# Density, mean nearest-neighbour distance and formation energy of crystals of space group P-3m1

This table gathers calculated values of the density, mean nearest-neighbour distance and formation energy for 9 crystals of space group P-3m1. All of them come from optB86b-vdW calculations run in VASP.

```json
[
  {"crystal": "BeS", "density (g/cm³)": 2.17, "mean nearest-neighbour distance (Å)": 2.09, "formation energy (eV/atom)": -1.109},
  {"crystal": "TaNb2C3", "density (g/cm³)": 9.98, "mean nearest-neighbour distance (Å)": 2.23, "formation energy (eV/atom)": -0.676},
  {"crystal": "TiAlWC", "density (g/cm³)": 8.37, "mean nearest-neighbour distance (Å)": 2.28, "formation energy (eV/atom)": -0.419},
  {"crystal": "ReWS4", "density (g/cm³)": 7.76, "mean nearest-neighbour distance (Å)": 2.41, "formation energy (eV/atom)": -0.693},
  {"crystal": "ZnNiSn2", "density (g/cm³)": 7.81, "mean nearest-neighbour distance (Å)": 2.58, "formation energy (eV/atom)": -0.181},
  {"crystal": "SrZn2Si2", "density (g/cm³)": 4.19, "mean nearest-neighbour distance (Å)": 2.61, "formation energy (eV/atom)": -0.097},
  {"crystal": "K2Hg7", "density (g/cm³)": 9.34, "mean nearest-neighbour distance (Å)": 3.15, "formation energy (eV/atom)": -0.232},
  {"crystal": "Y3Mg2In", "density (g/cm³)": 4.53, "mean nearest-neighbour distance (Å)": 3.19, "formation energy (eV/atom)": -0.282},
  {"crystal": "Rb2Hg7", "density (g/cm³)": 9.41, "mean nearest-neighbour distance (Å)": 3.22, "formation energy (eV/atom)": -0.242}
]
```

For most pairs of crystals in the table, the one whose formation energy is higher also has the larger mean nearest-neighbour distance. A counterexample appears with ZnNiSn2 and Y3Mg2In: with -0.181 eV/atom against -0.282 eV/atom, ZnNiSn2 has the higher formation energy, and still its mean nearest-neighbour distance is smaller, at 2.58 Å compared with 3.19 Å. Of the crystals in the table, Rb2Hg7 has the largest mean nearest-neighbour distance, at 3.22 Å, and BeS the smallest mean nearest-neighbour distance, at 2.09 Å.